**Fermi velocities for a set of crystals that contain cobalt**

The table below lists the Fermi velocities of 10 crystals that contain cobalt, as calculated with RPBE in GPAW 26.7.0. The calculations start from structures that had already been relaxed at the PBEsol level. The mean atomic mass in the table is not a result of the calculations but follows directly from the chemical formula.

```
crystal,structure,mean Fermi velocity (×10⁵ m/s),mean atomic mass (u)
CoSi,rock salt,4.722,44
TaCo3,Cu3Au type,2.704,89
CoCu2Pt,P4mm,3.683,95
FeCo,CsCl type,3.923,57
CoSi,P6_3/mmc,3.463,44
CoSi2,fluorite,7.493,38
MnCoS,half-Heusler,2.381,49
CoIr2,CdI2 type,4.655,148
Co2RhRu,Cmmm,3.615,80
InFeCo2,Heusler,5.671,72
```

Comparing the Fermi velocity with the mean atomic mass across the table reveals no evident trend. With 7.493 ×10⁵ m/s, CoSi2 shows the highest Fermi velocity of the set, while MnCoS, with 2.381 ×10⁵ m/s, shows the lowest. The Fermi velocity hardly distinguishes CoSi (rock salt) (4.722 ×10⁵ m/s) from CoIr2 (4.655 ×10⁵ m/s), whereas the mean atomic mass does, being 44 u for the former and 148 u for the latter. Averaged over the 3 crystals that contain silicon, the Fermi velocity is 5.226 ×10⁵ m/s. For the others it is 3.805 ×10⁵ m/s.